# Calculated band gap and mean nearest-neighbour distance for films that contain antimony

The table below lists the band gap and mean nearest-neighbour distance of 11 films that contain antimony, all calculated with LDA in Quantum ESPRESSO.

| crystal | crystal structure | film | band gap (eV) | mean nearest-neighbour distance (Å) |
|---|---|---|---|---|
| IrSbS(100) | Pmn2_1 | 7.7 Å | 0.0 | 2.341 |
| SrAlAg2Sb(100) | I4mm | 4.4 Å | 0.0 | 2.707 |
| B5Sb2P3(110) | – | 8 Å, Sb at the surface | 0.0 | 1.944 |
| SbAs(11-20) | R3m | 8.1 Å | 0.0 | 2.666 |
| PdSb(11-20) | NiAs type | 4.1 Å | 0.0 | 2.584 |
| ScSb(001) | rock salt | 11.5 Å | 0.0 | 2.838 |
| InNi4Sb(11-20) | P-6m2 | 8.4 Å | 0.0 | 2.467 |
| AlSb(110) | zinc blende | 10.8 Å | 0.5 | 2.631 |
| Al4SbAs3(10-10) | – | 14 Å, Sb at the surface | 0.6 | 2.449 |
| Al4InSbAs4(010) | Imm2 | 8.2 Å | 0.8 | 2.466 |
| GaInSbAs(11-20) | P3m1 | 8.5 Å | 1.0 | 2.530 |

The band gap and the mean nearest-neighbour distance appear to be unrelated for the crystals considered here. Of all entries, ScSb(001) shows the largest mean nearest-neighbour distance (2.838 Å). At the other end stands B5Sb2P3(110), with 1.944 Å.